## A survey of surface energy, density of states near the Fermi level and work function in films with (010) faces

For 14 films with (010) faces, the surface energy, density of states near the Fermi level and work function were calculated with PBEsol, using VASP 6.6.1. The results are collected in the table that follows.

| crystal | crystal structure | film | surface energy (J/m²) | DOS within 0.2 eV of the Fermi level (states/eV per atom) | work function (eV) |
|---|---|---|---|---|---|
| TiRuO4(010) | Cmmm | 6.6 Å | 0.7 | 0.69 | 5.6 |
| Ni3Pd(010) | P2_1/m | 5.4 Å | 2.3 | 1.63 | 5.0 |
| TaWMo3(010) | Cm | 8.9 Å | 3.2 | 0.78 | 4.7 |
| Pd2SiGe(010) | P2_1/m | 5.2 Å | 1.4 | 0.42 | 4.6 |
| NiPdSi2(010) | Pmc2_1 | 11.7 Å | 2.0 | 0.47 | 4.4 |
| TiAl2(010) | Cmmm | 18.1 Å | 1.7 | 0.46 | 4.3 |
| VGeSn(010) | Fdd2 | 9.0 Å | 1.1 | 0.95 | 4.3 |
| Ta2NbN3(010) | Amm2 | 4.4 Å | 3.4 | 0.97 | 4.1 |
| Ti2SiGe(010) | Cmmm | 4.3 Å | 1.1 | 0.52 | 3.7 |
| ScVB2(010) | P2_1/m | 4.6 Å | 2.9 | 0.63 | 3.7 |
| Li2Ga(010) | Cmcm | 18.7 Å | 1.3 | 0.35 | 3.7 |
| ZrHf3N4(010) | C2/m | 4.8 Å | 3.1 | 0.63 | 3.6 |
| ScGe(010) | Cmcm | 10.0 Å | 1.1 | 0.55 | 2.8 |
| LaAu(010) | Cmcm | 17.0 Å | 0.8 | 0.93 | 2.7 |

No consistent connection between density of states near the Fermi level and surface energy can be read from these values. The 4 crystals that contain germanium have a mean surface energy of 1.2 J/m², the others one of 2.1 J/m². Of all the entries, Ta2NbN3(010) shows the highest surface energy and TiRuO4(010) the lowest: 3.4 J/m² against 0.7 J/m².